The table lists the density of states near the Fermi level, degree of spin polarisation near the Fermi level and net spin moment per atom of 9 crystals of space group P6_3/mmc, calculated with HSE06 in the unnamed code. The geometries used here were relaxed with PBEsol beforehand. Mean atomic mass is fixed by the formula and is not a result of the calculations.

| crystal | DOS within 0.2 eV of the Fermi level (states/eV per atom) | degree of spin polarisation (%) | net moment per atom (μB) | mean atomic mass (u) |
|---|---|---|---|---|
| MnNiSn | 0.3 | 27.9 | 1.370 | 77 |
| InNi3 | 0.4 | 31.4 | 0.400 | 73 |
| MnPtGe | 0.3 | 2.6 | 1.395 | 108 |
| MnCoGe | 0.2 | 3.1 | 1.493 | 62 |
| MnGaNi | 0.3 | 14.7 | 1.423 | 61 |
| Fe3Sn | 0.3 | 17.2 | 2.096 | 72 |
| MnNiSi | 0.3 | 33.3 | 1.284 | 47 |
| Mn3Ge | 0.4 | 6.0 | 2.469 | 59 |
| MnRuGe | 0.3 | 26.7 | 1.212 | 76 |

The highest degree of spin polarisation near the Fermi level belongs to MnNiSi at 33.3 %, the lowest degree of spin polarisation near the Fermi level to MnPtGe at 2.6 %. Where the degree of spin polarisation near the Fermi level is higher, the net spin moment per atom is usually smaller.

Fe3Sn goes against this: its degree of spin polarisation near the Fermi level is higher than that of MnPtGe (17.2 % against 2.6 %), yet its net spin moment per atom is larger (2.096 μB against 1.395 μB). The 4 crystals that contain nickel have a mean degree of spin polarisation near the Fermi level of 26.8 %, the others one of 11.1 %.